**Data set: minimum direct gaps of crystals with the rock-salt structure**

For 14 crystals with the rock-salt structure, we report the minimum direct gaps as obtained from calculations with WC, run in FLEUR. The crystal structures used here had already been relaxed with PBE before these calculations were run. The column with the mean atomic mass is taken from the formula of each crystal rather than from the calculations.

| crystal | minimum direct gap (eV) | mean atomic mass (u) |
|---|---|---|
| AgCl | 2.746 | 71.7 |
| KCl | 5.002 | 37.3 |
| PbS | 0.365 | 119.6 |
| LiBr | 4.732 | 43.4 |
| GeTe | 0.372 | 100.1 |
| AlN | 5.318 | 20.5 |
| RbF | 5.558 | 52.2 |
| MgO | 4.425 | 20.2 |
| GaN | 2.322 | 41.9 |
| KF | 5.973 | 29.0 |
| MgTe | 2.050 | 76.0 |
| TlBr | 2.197 | 142.1 |
| PbTe | 0.741 | 167.4 |
| LiH | 2.820 | 4.0 |

The minimum direct gap ranges from 0.365 eV for PbS up to 5.973 eV for KF. The minimum direct gaps and mean atomic masses in the table broadly move in opposite directions, so that a crystal with a larger minimum direct gap usually has a lower mean atomic mass.

One departure from this trend is RbF: its minimum direct gap of 5.558 eV is larger than that of LiH (2.820 eV), yet its mean atomic mass, 52.2 u, is higher than the 4.0 u of LiH. Splitting the table into the 3 crystals that contain tellurium and all others gives mean minimum direct gaps of 1.054 eV and 3.769 eV, respectively.